Computed band gaps of crystals that contain tellurium

The values below were calculated, not measured. They cover band gaps for 10 crystals that contain tellurium and were obtained with HSE06 in VASP. These calculations used structures relaxed previously with PBEsol. Unlike the other columns, the mean atomic mass followed directly from the formula.

| crystal | structure | mean atomic mass (u) | band gap (eV) |
|---|---|---|---|
| Pb5Te4Se | R-3m | 163 | 1.0 |
| Pb3Te2Se | I4/mmm | 159 | 0.7 |
| TbTe | rock salt | 143 | 0.0 |
| BiSbTe4 | C2/m | 140 | 0.0 |
| Ca2ZrHfTe6 | P2_1/c | 112 | 0.6 |
| La2PTe | P4/mmm | 109 | 0.0 |
| SrTe | rock salt | 108 | 2.4 |
| Mg2ZnHgTe4 | Cm | 103 | 1.8 |
| CaZrTe3 | Pnma | 103 | 0.4 |
| Zn2HgTeS2 | P3m1 | 87 | 0.8 |

The band gap and the mean atomic mass did not follow each other in any clear way here. These results say nothing about whether each crystal can be made. Some of them exist only on paper.